For 13 crystals that contain copper I ran PBE calculations in VASP. The table gives the resulting densities. The mean atomic mass column comes straight from the formula.

| crystal | density (g/cm³) | mean atomic mass (u) |
|---|---|---|
| Ni2CuPb (P3m1) | 11.213 | 97.0 |
| LiCuAu2Se2 (P-6m2) | 9.912 | 103.7 |
| ZrNbCu2 (Amm2) | 7.886 | 77.8 |
| Al8Cu6IrRu (Cmmm) | 6.864 | 55.7 |
| MgCo2CuN (P4/mmm) | 6.069 | 43.9 |
| MgZnCu2O4 (Pmmm) | 5.993 | 35.1 |
| Al4CuIr (P4/mmm) | 5.903 | 60.6 |
| LiCuI2 (P4/mmm) | 5.377 | 81.1 |
| MgCu2O4 (spinel) | 4.790 | 30.8 |
| BeCuP (P4/nmm) | 4.708 | 34.5 |
| SrCuSO (Pmmm) | 4.473 | 49.8 |
| Al6NiCu (P-6m2) | 3.854 | 35.5 |
| MgCuPCl (Pmm2) | 2.807 | 38.6 |

A higher density tends to go with a higher mean atomic mass, though not in every case. Compare MgZnCu2O4 and SrCuSO. The density of MgZnCu2O4 is higher (5.993 g/cm³ against 4.473 g/cm³), but its mean atomic mass, 35.1 u, is lower than that of SrCuSO, 49.8 u. SrCuSO is less dense than MgZnCu2O4 even though its atoms are heavier. They take up more room: 18.5 Å³ per atom against 9.7 Å³. Since density is mean atomic mass over volume per atom, that accounts for the difference. I see one more departure in MgCu2O4 and MgCuPCl. Although MgCu2O4 has the higher density at 4.790 g/cm³ (MgCuPCl: 2.807 g/cm³), the mean atomic mass of MgCu2O4 is lower, at 30.8 u compared with 38.6 u for MgCuPCl. I note that MgCuPCl has the heavier atoms and still the lower density. The reason is the space per atom, 22.8 Å³ for MgCuPCl compared with 10.7 Å³ for MgCu2O4. Of all entries, Ni2CuPb has the highest density (11.213 g/cm³) and MgCuPCl the lowest (2.807 g/cm³).